**Crystals that contain vanadium, calculated density of states near the Fermi level, degree of spin polarisation near the Fermi level and maximum atomic spin moment**

Listed: density of states near the Fermi level, degree of spin polarisation near the Fermi level and maximum atomic spin moment of 13 crystals that contain vanadium. All values were calculated with r2SCAN in VASP. It is not shown by these calculations that all of the crystals can be made. Some exist only on paper.

```
crystal            structure  DOS within 0.2 eV of the Fermi level (states/eV per atom)  degree of spin polarisation (%)  max. spin moment of an atom (μB)
V2MnRuO6                  R3                                                       0.47                              100                             4.002
VCl                rock salt                                                       0.84                               78                             3.207
VAg8                  I4/mmm                                                       0.49                               36                             2.747
La3V3Tl2C2             P-4m2                                                       0.38                               61                             2.434
VHO2                    Cmcm                                                       0.43                              100                             1.893
VAg2PbO4               P-6m2                                                       0.17                              100                             1.232
VO2                   rutile                                                       0.46                              100                             1.118
VPbO3       cubic perovskite                                                       0.30                              100                             1.070
Ba2TiVO6              P4/mmm                                                       0.19                              100                             1.031
V2SiGe                Pmc2_1                                                       0.27                                4                             1.024
Ba2VPN4                 P4mm                                                       0.19                               40                             1.021
BaSrZrVO6              F-43m                                                       0.35                              100                             0.979
Ca2TiVO6              P4/mmm                                                       0.18                               98                             0.958
```

The largest maximum atomic spin moment in the table is found for V2MnRuO6 (4.002 μB), the smallest for Ca2TiVO6 (0.958 μB). A higher density of states near the Fermi level tends to go with a larger maximum atomic spin moment, though not in every case.

Against the tendency, the maximum atomic spin moment of BaSrZrVO6 is smaller than that of VAg2PbO4 (0.979 μB against 1.232 μB), although BaSrZrVO6 has the higher density of states near the Fermi level (0.35 states/eV per atom against 0.17 states/eV per atom). The 3 crystals that contain barium have a mean maximum atomic spin moment of 1.010 μB, the others one of 1.968 μB.